# The mean nearest-neighbour distance and work function of single layers

None of the numbers in this table were measured. They are the mean nearest-neighbour distance and work function of 9 single layers, computed with PBEsol in GPAW.

| crystal | mean nearest-neighbour distance (Å) | work function (eV) |
|---|---|---|
| NbMoS4 | 2.41 | 6.1 |
| Ge2TeN2 | 2.12 | 5.3 |
| CrNiBr6 | 2.43 | 6.0 |
| LaI2 | 3.32 | 3.9 |
| NaF2 | 2.09 | 6.4 |
| Hf4Te5Se3 | 2.74 | 4.8 |
| MgGe12 | 2.42 | 4.5 |
| VCrCl6 | 2.33 | 5.8 |
| TaMoTe4 | 2.72 | 5.0 |

- As a rule of thumb, the work function runs against the mean nearest-neighbour distance here. A crystal whose mean nearest-neighbour distance is larger mostly has a work function that is smaller.
- The tendency does not hold everywhere. Compared with Ge2TeN2, NbMoS4 has a larger mean nearest-neighbour distance (2.41 Å against 2.12 Å) but a larger work function (6.1 eV against 5.3 eV).
- The tendency does not hold for TaMoTe4 and MgGe12 either. Here TaMoTe4 is the crystal with the larger mean nearest-neighbour distance, 2.72 Å as opposed to 2.42 Å, while its work function (5.0 eV) is larger than that of MgGe12 (4.5 eV).
- No crystal here exceeds LaI2 in mean nearest-neighbour distance, which reaches 3.32 Å, and none falls below NaF2, at 2.09 Å.